Crystals of space group P6_3/mmc: computed refractive index at 589 nm and lattice parameter c

The table below lists the refractive index at 589 nm and lattice parameter c of 6 crystals of space group P6_3/mmc, calculated with rev-vdW-DF2 in VASP 6.6.1.

\begin{tabular}{lrr}
\hline
crystal & refractive index at 589 nm & c (Å) \\
\hline
TiS2 & 2.8 & 11.8157 \\
SnS2 & 3.0 & 11.9257 \\
Se2C & 3.7 & 12.1185 \\
ZrS2 & 2.5 & 12.1867 \\
HfS2 & 2.5 & 12.2817 \\
MoSe2 & 5.0 & 13.0211 \\
\hline
\end{tabular}

No consistent tendency linking refractive index at 589 nm to lattice parameter c can be made out from these data.